### Results for crystals of space group C222 that contain oxygen: volume per atom, lattice parameter c and lattice parameter b

This section reports volume per atom, lattice parameter c and lattice parameter b of 8 crystals of space group C222 that contain oxygen, computed with LDA in GPAW 26.7.0.

| crystal | volume per atom (Å³) | c (Å) | b (Å) |
|---|---|---|---|
| Ti2GeO6 | 18.46 | 6.1443 | 9.639 |
| HfSi2O6 | 16.77 | 5.9657 | 9.783 |
| Si2SnO6 | 15.93 | 5.8427 | 9.446 |
| TiSi2O6 | 15.51 | 5.8034 | 9.371 |
| Si2GeO6 | 14.53 | 5.6631 | 9.002 |
| Zr3HfO8 | 13.68 | 5.5882 | 10.511 |
| ZrHfTi2O8 | 12.35 | 5.4445 | 10.002 |
| Si2CO6 | 11.47 | 5.2418 | 8.093 |

In this table the lattice parameter c is largest for Ti2GeO6 and smallest for Si2CO6, with values of 6.1443 Å and 5.2418 Å. Ranking by lattice parameter c reproduces the ranking by volume per atom exactly.

Volumes from LDA tend to be slightly smaller than measured ones, so the densities are slightly too high.